The minimum direct gap, surface energy and electron affinity reported here for 11 films that contain oxygen are calculated values. They were obtained with Quantum ESPRESSO, using PBEsol.

| crystal | crystal structure | film | minimum direct gap (eV) | surface energy (J/m²) | electron affinity (eV) |
|---|---|---|---|---|---|
| AlGaO3(10-11) | R-3 | 8.1 Å | 2.82 | 1.932 | 4.50 |
| TiZnO3(11-20) | R-3 | 5.1 Å | 2.87 | 1.069 | 4.06 |
| YZnPO(11-20) | R-3m | 3.8 Å | 1.94 | 1.000 | 2.96 |
| ZnCdO2(010) | Pmc2_1 | 18.0 Å | 0.27 | 0.854 | 5.33 |
| MgCd3O4(010) | Amm2 | 13.0 Å | 0.53 | 0.779 | 5.03 |
| NbGaO4(110) | C2/m | 10.8 Å | 3.46 | 0.777 | 3.82 |
| YVO4(001) | I4_1/a | 8.3 Å | 2.79 | 0.771 | 4.50 |
| ZnSiO3(001) | C2/m | 22.1 Å | 2.69 | 0.761 | 4.97 |
| Mg2Sn3O8(100) | C2/m | 4.9 Å | 2.90 | 0.584 | 3.18 |
| TiO2(10-11) | P6_222 | 7.8 Å | 3.61 | 0.281 | 4.45 |
| AlNO4(100) | P2_1 | 11.6 Å | 1.90 | −0.827 | 4.89 |

The minimum direct gaps and electron affinities in the table are broadly anticorrelated: crystals with a larger minimum direct gap mostly show a smaller electron affinity. This trend is not followed by TiO2(10-11) and YZnPO(11-20). For TiO2(10-11), the minimum direct gap is 3.61 eV and the electron affinity is 4.45 eV, while for YZnPO(11-20) they are 1.94 eV and 2.96 eV. Thus the minimum direct gap of TiO2(10-11) is larger, but its electron affinity is larger. Of the crystals listed, TiO2(10-11) has the largest minimum direct gap (3.61 eV) and ZnCdO2(010) the smallest minimum direct gap (0.27 eV).